**Sheets that contain bromine: electron affinity and minimum direct gap**

Below are the electron affinity and minimum direct gap for 7 sheets that contain bromine, calculated with PBE0@PBE as implemented in GPAW. The geometries used here come from an earlier relaxation with PBE+D3(BJ).

```
crystal             form  electron affinity (eV)  minimum direct gap (eV)
Sn2BrN      single layer                    4.40                     1.64
GaSBr           2 layers                    4.36                     3.07
AgSbBr4         3 layers                    4.07                     3.40
BiSbBr6     single layer                    3.64                     4.10
LiBiBr2Cl2      5 layers                    3.58                     4.46
AuBr            2 layers                    2.93                     3.34
Mg2SnBr6        2 layers                    2.86                     4.52
```

As a rough rule in this table, the electron affinity is smaller for crystals whose minimum direct gap is larger, although not every pair follows it. The trend breaks for BiSbBr6 relative to AuBr, where a larger minimum direct gap (4.10 eV rather than 3.34 eV) comes with an electron affinity that is larger, namely 3.64 eV rather than 2.93 eV. LiBiBr2Cl2 and Mg2SnBr6 are close in minimum direct gap (4.46 eV compared with 4.52 eV) while their electron affinity values, 3.58 eV and 2.86 eV, are well apart.